The table below gives the density, Young's modulus and bulk modulus of 12 crystals that contain boron, all calculated with PBE in VASP.

```
crystal    structure  density (g/cm³)  Young's modulus (GPa)  bulk modulus (GPa)
Al3BP2N2          Pm              2.8                    183              135.74
K2ZrAlBO6        R3m              3.1                     65               58.97
MgScB4          Immm              3.2                    361              170.23
SrB6           Pm-3m              3.4                    265              147.37
AlInB2N4        P3m1              4.8                    157              207.26
InBAsP          Pmm2              5.0                    107               81.79
La3AlB         Pm-3m              5.1                     63               45.43
BAs         wurtzite              5.1                    288              132.27
Ga3BAs4        P-43m              5.1                    121               72.49
InBSbP           R3m              5.2                    109               69.04
Al2In3BN6       P31m              5.5                    189              158.59
ZnRuB4          Pmm2              6.3                    281              210.27
```

The values give no sign of a systematic link between the bulk modulus and the density. Although the bulk modulus of AlInB2N4 (207.26 GPa) is close to that of ZnRuB4 (210.27 GPa), the density is 4.8 g/cm³ for the one and 6.3 g/cm³ for the other.